## A table of maximum zone-centre phonon frequency without LO shift, Debye temperature and Young's modulus for crystals that contain oxygen

Below are 11 crystals that contain oxygen. For each one the table gives the maximum zone-centre phonon frequency without LO shift, Debye temperature and Young's modulus, as calculated with SevenNet-0+D3(BJ) in SevenNet 0.13.0.

```
crystal            max. phonon at Γ, no LO shift (cm⁻¹)  elastic Debye temperature (K)  Young's modulus (GPa)
In2Pb2O5 (Ima2)                                   600.8                          248.0                   77.1
Sc2CdO4 (spinel)                                  634.8                          457.2                  134.3
TaNbGa2O8 (P2)                                    787.0                          491.8                  195.4
Ba2TaAlO6 (Fm-3m)                                 759.9                          485.1                  223.2
AlGaCu2O4 (C2/m)                                  700.4                          487.8                  156.0
ZrGeO4 (Cmmm)                                     769.2                          620.8                  253.6
Ba2TaAsO6 (Fm-3m)                                 735.4                          402.7                  165.1
Bi3AsO7 (P-1)                                     657.6                          294.6                  104.4
Y2ScAlO6 (C2/m)                                   714.2                          543.4                  179.5
AlInO3 (C2/m)                                     760.4                          494.6                  159.8
LuTaO4 (P2_1)                                     787.0                          429.9                  222.4
```

- A mean maximum zone-centre phonon frequency without LO shift of 767.3 cm⁻¹ applies to the 4 crystals that contain tantalum, against 691.1 cm⁻¹ for all other entries.
- On the whole, maximum zone-centre phonon frequency without LO shift and Young's modulus go together here: where the maximum zone-centre phonon frequency without LO shift is higher, the Young's modulus is usually higher too.
- Exceptions exist. For TaNbGa2O8, the maximum zone-centre phonon frequency without LO shift is 787.0 cm⁻¹ and the Young's modulus 195.4 GPa, for Ba2TaAlO6 they are 759.9 cm⁻¹ and 223.2 GPa, so the maximum zone-centre phonon frequency without LO shift of TaNbGa2O8 is higher while its Young's modulus is lower.